Comparing crystals that contain arsenic by formation energy and mean nearest-neighbour distance

Using the unnamed code and PBE, we calculated the formation energy and mean nearest-neighbour distance for 15 crystals that contain arsenic, and the table shows the results. The average atomic mass comes from the chemical formula rather than from the calculations.

| crystal | structure | formation energy (eV/atom) | mean atomic mass (u) | mean nearest-neighbour distance (Å) |
|---|---|---|---|---|
| Tl3AsSe2S | Cm | -0.32 | 125.4 | 2.64 |
| MgTl2As2 | R-3m | -0.08 | 116.6 | 2.85 |
| MgCd5As4 | P-42m | -0.03 | 88.6 | 2.76 |
| GaInAs2 | C2/m | -0.02 | 83.6 | 2.74 |
| AlGa2In2As5 | R3m | -0.31 | 77.1 | 2.53 |
| Cs3K9In2As6 | Pm | -0.39 | 71.5 | 3.15 |
| Mg3Cd3As4 | P-43m | -0.22 | 71.0 | 2.72 |
| Nb4AsP3 | Cc | -0.94 | 67.4 | 2.55 |
| Ga3As2P | I-4m2 | -0.37 | 65.0 | 2.44 |
| CrNiAs | P-62m | -0.20 | 61.9 | 2.41 |
| AlFe6AsN2 | I-42m | -0.16 | 46.5 | 2.00 |
| Al2Ga2AsP3 | Amm2 | -0.50 | 45.2 | 2.39 |
| Ca4NbAsS8 | C2/m | -1.28 | 41.8 | 2.55 |
| K2Li2AsBr | R3m | -0.75 | 41.2 | 2.91 |
| AsPO4 | Cmcm | -1.58 | 28.3 | 1.64 |

Look down the table and a trend appears: crystals whose formation energy is higher usually have a mean atomic mass that is higher. The trend does not hold for AlFe6AsN2 and Cs3K9In2As6. With -0.16 eV/atom against -0.39 eV/atom, AlFe6AsN2 is the one whose formation energy is higher, but its mean atomic mass is lower (46.5 u against 71.5 u).